We compute the distance to the site's neighbours, change in volume per atom and gap between filled and empty levels of 9 zinc-doped crystals with r2SCAN+rVV10, using the unnamed code, and collect the results in the table below.

<table>
<tr><th>crystal</th><th>crystal structure</th><th>defect</th><th>mean distance to neighbours (Å)</th><th>change in volume (%)</th><th>gap between filled and empty levels (eV)</th></tr>
<tr><td>CdAg2SiS4</td><td>Pmn2_1</td><td>Zn-doped, cell of 32 atoms</td><td>2.3522</td><td>-1.79</td><td>1.578</td></tr>
<tr><td>BN</td><td>P6_3/mmc</td><td>Zn-doped, cell of 48 atoms</td><td>1.8684</td><td>3.69</td><td>0.000</td></tr>
<tr><td>CuAgHgSnS4</td><td>I-4</td><td>Zn-doped, cell of 64 atoms</td><td>2.3346</td><td>0.71</td><td>0.000</td></tr>
<tr><td>LiCl</td><td>Immm</td><td>Zn-doped, +1.5% biaxial strain in the (110) plane, cell of 54 atoms</td><td>2.6890</td><td>0.81</td><td>0.795</td></tr>
<tr><td>MgAg2SnTe4</td><td>I-42m</td><td>Zn-doped, cell of 40 atoms</td><td>2.6727</td><td>-0.93</td><td>0.311</td></tr>
<tr><td>PbTe</td><td>rock salt</td><td>Zn-doped, cell of 32 atoms</td><td>3.1795</td><td>0.01</td><td>0.948</td></tr>
<tr><td>BaSi2</td><td>Pnma</td><td>Zn-doped, cell of 48 atoms</td><td>2.7132</td><td>-0.04</td><td>0.761</td></tr>
<tr><td>Ga3InN4</td><td>P6_3mc</td><td>Zn-doped, cell of 32 atoms</td><td>2.0094</td><td>0.26</td><td>0.000</td></tr>
<tr><td>GaInSbAs</td><td>Pmm2</td><td>Zn-doped, cell of 32 atoms</td><td>2.5489</td><td>-0.49</td><td>0.000</td></tr>
</table>

- Zn-doped CdAg2SiS4 and Zn-doped CuAgHgSnS4 show that a similar distance to the site's neighbours (2.3522 Å, 2.3346 Å) does not imply a similar gap between filled and empty levels (1.578 eV, 0.000 eV).
- The distance to the site's neighbours and the gap between filled and empty levels follow a common trend: where the distance to the site's neighbours is larger, the gap between filled and empty levels is usually larger too.
- The trend does not hold for Zn-doped BaSi2 and Zn-doped CdAg2SiS4. Although the distance to the site's neighbours of Zn-doped BaSi2 is larger (2.7132 Å against 2.3522 Å), its gap between filled and empty levels is smaller (0.761 eV against 1.578 eV).